For 20 crystals of space group P3m1, I calculated the formation energy and mean nearest-neighbour distance with PBEsol in VASP. The results are in the table below. Unlike the other columns, the mean atomic mass is taken from the formula rather than from the calculations.

```
crystal	mean atomic mass (u)	formation energy (eV/atom)	mean nearest-neighbour distance (Å)
LiNbO2	33	-2.2588	2.06
Mg3Te2S	60	-0.9640	2.61
AlGa2N3	35	-0.9185	1.92
MgZn3Se2S2	55	-0.8771	2.39
Al2B2PN3	19	-0.8693	1.70
Zn3CdSeS3	60	-0.7108	2.35
Mg2Cd4Te3Se3	93	-0.6308	2.66
CoNi2Pt2Si4	75	-0.3821	2.28
MnWAsP	86	-0.3068	2.36
Ga5InAs6	76	-0.2681	2.47
TiTa2Co8Mo	81	-0.2167	2.44
Co2Ni2GeSn	71	-0.1316	2.41
Al2CoNi	43	-0.1169	2.42
Ag9Au5	140	-0.0235	2.86
Zr2NbSiC4	44	-0.0160	2.03
Al4CoCu3	45	-0.0054	2.54
In5AgAu6	155	0.0018	2.87
Si3Ge5	56	0.0186	2.40
Si4SnC5	29	0.0410	1.90
SiSn3	96	0.1147	2.66
```

Crystals with a higher mean atomic mass tend, on the whole, to have a larger mean nearest-neighbour distance as well. This does not hold for MnWAsP and Al4CoCu3. The mean atomic mass of MnWAsP is higher, at 86 u against 45 u, but its mean nearest-neighbour distance is smaller, at 2.36 Å against 2.54 Å. Of the crystals in the table, In5AgAu6 has the largest mean nearest-neighbour distance, at 2.87 Å, and Al2B2PN3 has the smallest mean nearest-neighbour distance, at 1.70 Å.